Crystals that contain nickel: density of states near the Fermi level and net spin moment per atom

The density of states near the Fermi level and net spin moment per atom shown below were not measured but calculated, with r2SCAN+SOC in VASP 6.6.1, for 10 crystals that contain nickel. The structures used here were not relaxed with the same method but had been relaxed beforehand with PBEsol. One column needs no calculation at all: the mean atomic mass comes straight from the formula of each crystal.

```
crystal            mean atomic mass (u)  DOS within 0.2 eV of the Fermi level (states/eV per atom)  net moment per atom (μB)
Mn2FeNi (P2/m)                    56.10                                                      1.230                      2.12
FeCo2Ni (P2/m)                    58.10                                                      0.710                      1.74
CoNi (CsCl type)                  58.81                                                      1.165                      1.28
CoNi (P4/mmm)                     58.81                                                      0.729                      1.27
CoNi (R-3m)                       58.81                                                      0.997                      1.23
FeNiPd2 (P2/m)                    81.84                                                      0.737                      1.14
FeNiPt2 (P2/m)                   126.17                                                      0.698                      1.14
GaCo4Ni3 (P4/mmm)                 60.19                                                      0.819                      1.09
CoNi5 (C2/m)                      58.73                                                      0.982                      0.89
NiPt (P4/mmm)                    126.89                                                      1.014                      0.59
```

If we sort the table by net spin moment per atom, Mn2FeNi comes out on top with 2.12 μB, and NiPt sits at the bottom with 0.59 μB. As a rule of thumb for this table, a higher mean atomic mass mostly comes with a smaller net spin moment per atom, even if not every pair of crystals follows it. The comparison of FeNiPd2 with CoNi5 goes against the trend. Although FeNiPd2 has the higher mean atomic mass of the two, 81.84 u rather than 58.73 u, its net spin moment per atom is larger: 1.14 μB against 0.89 μB. Two crystals can be alike in one property and quite different in another. FeCo2Ni and CoNi5 have nearly the same mean atomic mass, 58.10 u and 58.73 u, but their net spin moment per atom differs clearly, at 1.74 μB and 0.89 μB. The mean net spin moment per atom is 1.53 μB for the 4 crystals that contain iron and 1.06 μB for the crystals that remain.